### Effective electron mass, density, band gap and mean nearest-neighbour distance for crystals that contain strontium: calculated values

The table below lists effective electron mass, density, band gap and mean nearest-neighbour distance for 7 crystals that contain strontium, all calculated with revPBE in SIESTA.

```
crystal                    electron mass (mₑ)  density (g/cm³)  band gap (eV)  mean nearest-neighbour distance (Å)
Sr2Cl2O (Cmmm)                          0.663             3.49          3.549                                2.739
SrZrO3 (cubic perovskite)               0.512             5.08          3.211                                2.275
BaSrZrTiO6 (Pmmm)                       0.634             5.47          2.192                                2.197
BaSrTi2O6 (P4/mmm)                      0.597             5.40          1.729                                2.154
BaSr2Ti3O9 (Cmmm)                       0.593             5.22          1.735                                2.151
SrTiO3 (cubic perovskite)               0.583             4.90          1.775                                2.145
Ba2SrTi3O9 (P4mm)                       0.652             5.37          1.770                                2.088
```

At one end of the band gap range we find Sr2Cl2O with 3.549 eV, and at the other end BaSrTi2O6 with 1.729 eV. On the whole, the mean nearest-neighbour distance follows the band gap: a crystal with a larger band gap usually has a larger mean nearest-neighbour distance. The tendency does not hold for SrTiO3 and BaSrTi2O6. The band gap is 1.775 eV for SrTiO3 and 1.729 eV for BaSrTi2O6, while the mean nearest-neighbour distance is 2.145 Å and 2.154 Å respectively, so the mean nearest-neighbour distance of SrTiO3 is smaller. Averaged over the 4 crystals that contain barium, the band gap is 1.857 eV, compared with 2.845 eV for the rest.

Measured volumes are usually slightly smaller than those from revPBE. The densities here are therefore likely slightly too low.